Films that contain oxygen and their ionisation energy and electron affinity

Set out below are the ionisation energy and electron affinity of 12 films that contain oxygen. Every value was calculated with CP2K 2026.2, using PBE. Before these calculations, the structures were relaxed using LDA.

| crystal | crystal structure | film | ionisation energy (eV) | electron affinity (eV) |
|---|---|---|---|---|
| CaHfO2F2(11-20) | R3m | 3.7 Å | 6.14 | 1.41 |
| NaCNO(11-20) | R3m | 3.5 Å | 6.60 | 1.57 |
| MnMoO4(001) | P2/c | 4.7 Å | 4.99 | 4.97 |
| MgSnO3(0001) | R-3 | 4.6 Å | 5.48 | 2.20 |
| YAlO3(11-20) | P3m1 | 9.9 Å | 4.63 | 1.71 |
| MgSiO3(10-11) | R-3 | 7.8 Å | 5.41 | 2.08 |
| HfO2(100) | P4_2/nmc | 8.8 Å | 5.20 | 1.73 |
| Na4Br2O(001) | I4/mmm | 7.3 Å | 4.26 | 2.04 |
| AgTcO4(001) | I4_1/a | 11.1 Å | 6.84 | 5.71 |
| MgTi2O5(001) | Cmcm | 4.9 Å | 5.95 | 3.17 |
| LaLuO3(100) | Pnma | 11.8 Å | 5.18 | 2.04 |
| ZrO2(110) | I4_1/amd | 7.0 Å | 5.77 | 2.38 |

Knowing the electron affinity of a crystal in this set would tell one little about its ionisation energy. Of the crystals in the table, AgTcO4(001) has the highest ionisation energy, at 6.84 eV, and Na4Br2O(001) the lowest, at 4.26 eV. MgSiO3(10-11) and Na4Br2O(001) have almost the same electron affinity (2.08 eV and 2.04 eV), but clearly different ionisation energies: 5.41 eV and 4.26 eV.